Gap between filled and empty levels and maximum atomic spin moment of point defects in crystals that contain sulfur

This table covers 7 point defects in crystals that contain sulfur. Its columns give the gap between filled and empty levels and maximum atomic spin moment, computed with B3LYP using VASP. Before these calculations, the crystal structures had been relaxed. The method for that was PBEsol.

```
crystal,crystal structure,defect,gap between filled and empty levels (eV),max. spin moment of an atom (μB)
CsLaS2,R-3m,"S vacancy, +2% biaxial strain in the (0001) plane, cell of 27 atoms",0.6,0.00
MgCdSeS,P3m1,"Sb-doped, cell of 36 atoms",0.2,0.03
Zn2SeS,P3m1,"Zn vacancy (next to 3 S and 1 Se), +3% biaxial strain in the (0001) plane, cell of 35 atoms",0.6,0.22
Cd2TeS,P3m1,"Mn-doped, +3% biaxial strain in the (0001) plane, cell of 36 atoms",1.5,4.43
Be4CdSe2S3,R3m,"Be-on-S antisite (site 1 of 3), cell of 40 atoms",1.3,0.43
CrCuS2,R3m,"S-on-Cu antisite, +3% biaxial strain in the (0001) plane, cell of 28 atoms",1.3,3.05
CdHgS2,P3m1,"P-doped, cell of 36 atoms",0.6,0.12
```

The gap between filled and empty levels and the maximum atomic spin moment tend to move together. A larger gap between filled and empty levels usually comes with a larger maximum atomic spin moment. There can be exceptions. The S vacancy in CsLaS2 and Sb-doped MgCdSeS break the pattern. The gap between filled and empty levels of the S vacancy in CsLaS2 is larger: 0.6 eV against 0.2 eV. But its maximum atomic spin moment is smaller: 0.00 μB against 0.03 μB. In the table, Mn-doped Cd2TeS has the largest maximum atomic spin moment. That value is 4.43 μB. At the other end sits the S vacancy in CsLaS2, with 0.00 μB.